Listed below are 19 films with (010) faces with their electron affinity, minimum direct gap and ionisation energy. The values were calculated in GPAW at the revPBE level. The calculations used structures previously relaxed with PBEsol.

| crystal | crystal structure | film | electron affinity (eV) | minimum direct gap (eV) | ionisation energy (eV) |
|---|---|---|---|---|---|
| ZrHfO4(010) | Pmmn | 7.1 Å | 2.08 | 3.6 | 5.6 |
| Li2AgCl3(010) | Immm | 5.2 Å | 2.56 | 3.4 | 5.8 |
| Li2PdO2(010) | Immm | 7.6 Å | 2.75 | 1.4 | 3.8 |
| Sc2GaN3(010) | Immm | 6.7 Å | 2.97 | 1.1 | 4.0 |
| Ga5As3P2(010) | Cm | 3.9 Å | 3.38 | 1.9 | 5.2 |
| HfO2(010) | Pca2_1 | 10.0 Å | 3.41 | 3.7 | 7.0 |
| Al3Ga2AsP4(010) | Cm | 3.9 Å | 3.49 | 2.3 | 5.6 |
| YNbO4(010) | P2/c | 10.8 Å | 3.66 | 3.4 | 6.9 |
| Ge3Sn3Te3SeS2(010) | Cm | 18.6 Å | 3.76 | 0.6 | 4.3 |
| GaIn2AsP2(010) | Imm2 | 8.2 Å | 3.84 | 1.1 | 4.9 |
| Al2SiGeO7(010) | Cm | 11.8 Å | 3.90 | 3.2 | 7.0 |
| SiO2(010) | Pna2_1 | 10.6 Å | 3.94 | 4.0 | 7.9 |
| Ga2InP3(010) | Imm2 | 17.7 Å | 4.28 | 1.5 | 5.2 |
| Si2GeN4(010) | P2_1/m | 5.9 Å | 4.32 | 1.7 | 6.0 |
| MgZn2O3(010) | Imm2 | 19.4 Å | 4.35 | 1.7 | 6.0 |
| Al3As2P(010) | Cc | 17.9 Å | 4.37 | 1.4 | 5.4 |
| AlGa3As2P2(010) | Cm | 5.9 Å | 4.85 | 0.5 | 5.2 |
| Al3SbAsP(010) | Cm | 6.1 Å | 4.88 | 0.3 | 5.1 |
| TiGeO4(010) | Cmmm | 12.9 Å | 6.18 | 1.4 | 7.6 |

The minimum direct gap ranged from 0.3 eV for Al3SbAsP(010) to 4.0 eV for SiO2(010). The minimum direct gap tended to follow the ionisation energy. Crystals whose ionisation energy was higher generally showed a larger minimum direct gap. TiGeO4(010) and ZrHfO4(010) went against this. With an ionisation energy of 7.6 eV, TiGeO4(010) exceeded ZrHfO4(010), at 5.6 eV, yet the minimum direct gap of TiGeO4(010) was 1.4 eV and thus smaller than the 3.6 eV of ZrHfO4(010). A pair with nearly equal ionisation energy was Ga5As3P2(010), at 5.2 eV, and Al3SbAsP(010), at 5.1 eV. The minimum direct gap was 1.9 eV for the first and 0.3 eV for the second. A mean minimum direct gap of 2.8 eV was found for the 8 crystals that contain oxygen, compared with 1.4 eV for the remaining ones.